The table reports shear modulus and maximum zone-centre phonon frequency without LO shift for 14 crystals that contain hafnium. These values were not measured but calculated, with PET-OMat-S in UPET 0.3.1.

| crystal | structure | shear modulus (GPa) | max. phonon at Γ, no LO shift (cm⁻¹) |
|---|---|---|---|
| HfCr2AlN4 | P2/m | 161.2 | 681 |
| HfTi2CN2 | Immm | 160.5 | 671 |
| HfNbN2 | Pmmn | 156.6 | 641 |
| Zr5HfN6 | P-6m2 | 138.4 | 620 |
| HfVN2 | P4/mmm | 133.1 | 535 |
| Zr2HfN3 | Immm | 131.0 | 486 |
| HfTi3Nb2N6 | P4/mmm | 131.0 | 618 |
| HfRuN2 | P4/mmm | 122.6 | 492 |
| HfNb2N3 | P2/m | 96.4 | 533 |
| HfMoP2 | Imm2 | 87.0 | 372 |
| Zr3HfSi3Ge | Pm | 81.3 | 378 |
| ZrHfSn | P-62m | 50.3 | 218 |
| Hf2Ta3 | C2/m | 31.5 | 129 |
| Hf4TeSe2S5 | Cm | 25.5 | 310 |

Crystals with a higher maximum zone-centre phonon frequency without LO shift tend to have a higher shear modulus as well. One deviation is seen for HfNb2N3 compared with Zr2HfN3: the maximum zone-centre phonon frequency without LO shift is higher for HfNb2N3 (533 cm⁻¹) than for Zr2HfN3 (486 cm⁻¹), whereas the shear modulus of HfNb2N3 (96.4 GPa) is lower than that of Zr2HfN3 (131.0 GPa). The highest shear modulus in the table is found for HfCr2AlN4 (161.2 GPa), and the lowest shear modulus for Hf4TeSe2S5 (25.5 GPa).